### Band gap, effective electron mass, lattice parameter c and density for a set of crystals of space group C2

This table covers 7 crystals of space group C2. The band gap, effective electron mass, lattice parameter c and density shown for each were calculated with r2SCAN, with the unnamed plane-wave code as the code.

```
crystal      band gap (eV)  electron mass (mₑ)  c (Å)  density (g/cm³)
Cs2BiSbO4             2.66               0.960   5.78              5.6
KInP2S7               2.52               1.576   6.44              2.6
K2BiSbO4              2.09               0.612   5.79              5.2
Na2BiSbO4             1.53               0.397   5.72              5.9
Ag2BiSbO4             1.35               0.723   5.61              7.4
Zn2Si2SbAs3           1.03               0.133   5.74              4.8
Zn2Sn2SbP3            0.66               0.072   5.82              4.9
```

- Of all the crystals listed, KInP2S7 has the largest lattice parameter c at 6.44 Å, while Ag2BiSbO4 has the smallest at 5.61 Å.
- Broadly speaking, the crystals whose density is higher are the ones whose lattice parameter c is smaller.
- The trend does not hold for K2BiSbO4 and Zn2Si2SbAs3. The density is 5.2 g/cm³ for K2BiSbO4 and 4.8 g/cm³ for Zn2Si2SbAs3, while the lattice parameter c is 5.79 Å for K2BiSbO4, which is larger than the 5.74 Å of Zn2Si2SbAs3.
- Among the 4 crystals that contain oxygen, the mean lattice parameter c comes to 5.72 Å. The other crystals reach a mean of 6.00 Å.